### Data set of crystals that contain silver with density, mean nearest-neighbour distance and minimum direct gap

With BLYP in SIESTA, the density, mean nearest-neighbour distance and minimum direct gap were calculated for 6 crystals that contain silver. The table collects the results. The column for mean atomic mass comes straight from the formula of each crystal, not from the calculations.

| crystal | structure | density (g/cm³) | mean atomic mass (u) | mean nearest-neighbour distance (Å) | minimum direct gap (eV) |
|---|---|---|---|---|---|
| Li2AgCl3 | C2/m | 3.142 | 38 | 2.6435 | 3.317 |
| Li2AgBr3 | C2/m | 4.179 | 60 | 2.8271 | 2.864 |
| LiNb2AgO6 | R3 | 5.269 | 40 | 1.9863 | 2.345 |
| TaAgO3 | cubic perovskite | 8.559 | 67 | 2.1807 | 2.186 |
| AgNbO3 | cubic perovskite | 6.305 | 50 | 2.1827 | 1.547 |
| Li2AgH3 | C2/m | 3.658 | 21 | 2.0790 | 1.528 |

- The highest density in the table belongs to TaAgO3, at 8.559 g/cm³, and the lowest to Li2AgCl3, at 3.142 g/cm³.
- A higher density usually goes with a higher mean atomic mass in this table, with some exceptions.
- One exception is LiNb2AgO6: its density is higher than that of Li2AgBr3 (5.269 g/cm³ against 4.179 g/cm³), yet its mean atomic mass is lower, at 40 u against 60 u.
- More room per atom makes Li2AgBr3 less dense than LiNb2AgO6, despite its heavier atoms. The volume per atom is 23.94 Å³ for Li2AgBr3 and 12.50 Å³ for LiNb2AgO6.
- The 3 crystals that contain oxygen have a mean density of 6.711 g/cm³. For the others, the mean is 3.660 g/cm³.